Mean nearest-neighbour distance and surface energy of films with (110) faces

Given below: mean nearest-neighbour distance and surface energy of 11 films with (110) faces. All values were calculated with MACE-MPA-0, using MACE.

```
crystal	crystal structure	film	mean nearest-neighbour distance (Å)	surface energy (J/m²)
FeCo(110)	CsCl type	10.0 Å	2.4330	2.434
ZrN(110)	rock salt	8.1 Å	2.2163	2.404
TiWSi4(110)	F222	8.1 Å	2.4899	2.389
Al2GaCo3(110)	P4/mmm	6.0 Å	2.4367	1.864
MnNi(110)	P4/mmm	6.1 Å	2.4755	1.652
Cu(110)	fcc	6.3 Å	2.4903	1.506
VN(110)	zinc blende	7.7 Å	1.8302	1.183
ZnCu3(110)	Pmmm	8.4 Å	2.5628	1.048
Ga2Cu(110)	antifluorite	8.1 Å	2.5389	0.747
SnTe(110)	rock salt	9.1 Å	3.0015	0.174
Pb2SeS(110)	P4/mmm	6.1 Å	2.7590	0.103
```

Mean nearest-neighbour distance and surface energy mostly run opposite: a larger mean nearest-neighbour distance usually means a lower surface energy. TiWSi4(110) and VN(110) go against this. TiWSi4(110) has the larger mean nearest-neighbour distance (2.4899 Å against 1.8302 Å), yet its surface energy is higher: 2.389 J/m² against 1.183 J/m². The largest mean nearest-neighbour distance belongs to SnTe(110), at 3.0015 Å. The smallest belongs to VN(110), at 1.8302 Å.